# Crystals of space group Pm: shear modulus and lattice parameter b

The table below lists the shear modulus and lattice parameter b of 14 crystals of space group Pm, calculated with MACE-MPA-0+D3(BJ) in MACE.

```
crystal       shear modulus (GPa)  b (Å)
TiSi8SnC10                 122.90   3.14
AlGaIn2Se2S2                18.97   3.81
Hf2GeSnO8                   44.78   3.49
Sc2AlGaIn2N6               114.42   3.15
SiGeSnN4                    38.00   3.15
ZrSnSe2S2                   22.15   3.71
W2Mo2SeS7                   42.06   3.18
MgZn2CdO4                   31.22   3.32
PtSn3Se3S5                  23.55   3.68
Al4Ga2As3P3                 38.80   3.93
Hf3Si3N8                    33.30   3.15
AlGaIn3P5                   35.01   4.05
Bi5Sb3Se12                  13.75   4.09
Cd2Bi2BrClO4                19.72   4.24
```

At the upper end of the lattice parameter b values is Cd2Bi2BrClO4 with 4.24 Å. At the lower end is TiSi8SnC10 with 3.14 Å. On the whole, the shear modulus runs against the lattice parameter b: where the lattice parameter b is larger, the shear modulus is usually lower. One departure from the trend: Hf2GeSnO8 has a larger lattice parameter b than Hf3Si3N8 (3.49 Å versus 3.15 Å), while its shear modulus is higher (44.78 GPa versus 33.30 GPa). Of the crystals listed, 3 contain silicon. Their mean lattice parameter b is 3.15 Å, while the others have a mean of 3.70 Å. For TiSi8SnC10 the lattice parameter b is 3.14 Å, and for W2Mo2SeS7 it is 3.18 Å, so the two are close. Their shear moduli, however, are 122.90 GPa and 42.06 GPa.